Crystals that contain selenium: density and volume per atom

Calculations with PET-MAD-S 1.6, run in UPET, supply the density and volume per atom of the 16 crystals that contain selenium in the table. Unlike the other columns, the mean atomic mass needs no calculation, since the formula fixes it.

```
crystal            density (g/cm³)  mean atomic mass (u)  volume per atom (Å³)
Sn5Te3Se2 (R-3m)              6.19                113.43                  30.4
SnPbSe2 (P4/mmm)              7.04                120.96                  28.5
Ta2Se5 (P2/m)                 6.33                108.11                  28.4
Mg4TeSe3 (Cm)                 3.41                 57.72                  28.1
ZnCdSe2 (P6_3mc)              5.42                 83.93                  25.7
InTlSeS (P4/mmm)              7.18                107.56                  24.9
ScCuSeS (Pmm2)                4.06                 54.88                  22.4
Y3SeS2 (Immm)                 5.15                 68.30                  22.0
ZnCu2GeSe4 (Aem2)             5.52                 72.62                  21.9
GaCuSe2 (P-4m2)               5.53                 72.80                  21.8
Zn4CdSeS4 (Cm)                4.54                 58.11                  21.2
Zn3BeSeS3 (R3m)               4.14                 47.54                  19.0
NiSnSe (P2_13)                7.65                 85.46                  18.5
K2CdSe2O6 (R-3m)              4.18                 40.41                  16.1
Ti3SeS2 (Cm)                  5.07                 47.78                  15.7
NaScSe2O6 (Pnma)              3.74                 32.19                  14.3
```

Of all entries, Sn5Te3Se2 shows the largest volume per atom (30.4 Å³), while NaScSe2O6 shows the smallest (14.3 Å³). Crystals with a higher mean atomic mass tend to have a larger volume per atom as well. One exception involves NiSnSe and Mg4TeSe3. Although NiSnSe has the higher mean atomic mass, with 85.46 u against 57.72 u, its volume per atom of 18.5 Å³ is smaller than that of Mg4TeSe3, 28.1 Å³. For ZnCdSe2 the mean atomic mass is 83.93 u and for NiSnSe it is 85.46 u, almost the same, but the volume per atom reaches 25.7 Å³ and 18.5 Å³ respectively.